## The minimum direct gap and effective hole mass of crystals of space group I4/mmm

This table gives 13 crystals of space group I4/mmm and their minimum direct gap and effective hole mass. All values come from PBE calculations run in CP2K.

| crystal | minimum direct gap (eV) | hole mass (mₑ) |
|---|---|---|
| Y2Sc2InN5 | 0.32 | 0.4 |
| Y2GaN3 | 0.84 | 0.4 |
| Sc2AlInN4 | 0.93 | 0.5 |
| MgPb2SeS2 | 1.21 | 0.4 |
| SnPb4Te5 | 0.56 | 0.1 |
| Sr3Ti2O7 | 2.16 | 1.4 |
| Sr3Hf2O7 | 3.99 | 1.3 |
| SrLi2Nb2O7 | 1.97 | 1.7 |
| Ca2ZnN2 | 0.98 | 0.8 |
| Sc2SeO2 | 1.96 | 0.5 |
| Sr3Zr2O7 | 3.40 | 1.4 |
| SrPb2F6 | 4.53 | 5.2 |
| Ba4CaO5 | 2.20 | 1.1 |

The minimum direct gap and the effective hole mass tend to rise together. A larger minimum direct gap usually goes with a larger effective hole mass. Sr3Hf2O7 and SrLi2Nb2O7 are an exception. Sr3Hf2O7 has the larger minimum direct gap (3.99 eV against 1.97 eV). Yet its effective hole mass is smaller, at 1.3 mₑ against 1.7 mₑ. MgPb2SeS2 and Sc2AlInN4 likewise depart from the pattern. Although MgPb2SeS2 has a larger minimum direct gap (1.21 eV versus 0.93 eV), its effective hole mass is smaller (0.4 mₑ versus 0.5 mₑ). The effective hole mass ranges from 0.1 mₑ for SnPb4Te5 to 5.2 mₑ for SrPb2F6.